Point defects in crystals that contain nickel: calculated density of states near the Fermi level, change in volume per atom and distance to the site's neighbours

For 6 point defects in crystals that contain nickel, the table reports density of states near the Fermi level, change in volume per atom and distance to the site's neighbours as obtained from calculations with r2SCAN. These calculations were carried out in the unnamed code.

| crystal | crystal structure | defect | DOS within 0.4 eV of the Fermi level (states/eV per atom) | change in volume (%) | mean distance to neighbours (Å) |
|---|---|---|---|---|---|
| ThNi | Pnma | Mn-doped, cell of 32 atoms | 0.8 | -0.3 | 2.898 |
| V3Ni | Pm-3n | Nb-doped, cell of 32 atoms | 1.3 | 1.3 | 2.745 |
| Ni2SiGe | P2_1/m | Zn-doped, cell of 32 atoms | 0.3 | 0.4 | 2.445 |
| CoNi3Si8 | Cmmm | 12.5% As | 0.3 | 4.1 | 2.596 |
| Co3NiSi8 | Cmmm | 12.5% Ge | 0.3 | 1.9 | 2.346 |
| Ni2B | I4/mcm | Zn-doped, cell of 24 atoms | 0.5 | 1.4 | 2.482 |

At 2.898 Å, the distance to the site's neighbours of Mn-doped ThNi is the largest in the set. At 2.346 Å, that of Co3NiSi8 with 12.5% Ge is the smallest. Where the distance to the site's neighbours is larger, the density of states near the Fermi level is usually higher as well. One exception concerns Mn-doped ThNi and Nb-doped V3Ni. Of the two, Mn-doped ThNi has the larger distance to the site's neighbours, at 2.898 Å compared with 2.745 Å. Its density of states near the Fermi level of 0.8 states/eV per atom is nevertheless lower than the 1.3 states/eV per atom found for Nb-doped V3Ni. The 3 crystals that contain silicon have a mean distance to the site's neighbours of 2.462 Å. The remaining crystals average 2.708 Å.